For 17 crystals of space group P-3m1, the table gives volume per atom, Young's modulus and formation energy. Everything in it was computed with PET-MAD-S 1.6 in UPET 0.3.1. The mean atomic mass isn't a calculated result. It follows directly from the formula.

```
crystal          mean atomic mass (u)  volume per atom (Å³)  Young's modulus (GPa)  formation energy (eV/atom)
Cs2TiWI6                        125.9                  37.2                  27.20                       -0.92
KAgBr2                           76.7                  29.3                  23.45                       -1.28
K9Te3HF2                         51.6                  29.1                  34.26                       -1.61
Pb3SeS2                         127.4                  27.7                  66.07                       -0.70
La2CdPd4Pb                      127.9                  22.2                  69.09                       -0.75
La2Al3Ga3Pd2Pt2                  97.6                  18.4                 137.03                       -0.93
Rb4TaGaF12                       45.6                  17.0                  31.23                       -3.27
LiLaCu2P2                        55.8                  16.2                 117.09                       -0.91
V3WAs4                           79.5                  15.2                 254.69                       -0.38
TiAlWC                           67.7                  13.6                 273.29                       -0.42
AlGaRh2                          75.6                  13.3                 222.58                       -0.96
Hf6CN5                           96.1                  11.8                 349.03                       -1.80
Ta5NbC6                          89.1                  11.1                 346.41                       -0.73
YGa2N3                           45.1                  11.0                 247.86                       -0.69
Ti3Mo3C2N4                       42.6                  10.2                 429.47                       -0.74
Sc2VN3                           30.5                  10.2                 411.60                       -1.88
Ti3WN4                           47.9                   9.9                 449.80                       -1.40
```

Broadly, the crystals with a larger volume per atom are the ones with a lower Young's modulus, though there are exceptions. Pb3SeS2 and Rb4TaGaF12 go against it. The volume per atom of Pb3SeS2 is larger than that of Rb4TaGaF12 (27.7 Å³ and 17.0 Å³), but the Young's modulus of Pb3SeS2 is higher: 66.07 GPa compared with 31.23 GPa. The Young's modulus ranges from 23.45 GPa for KAgBr2 up to 449.80 GPa for Ti3WN4. For the 5 crystals that contain nitrogen, the mean Young's modulus is 377.55 GPa. For all the others it is 133.53 GPa.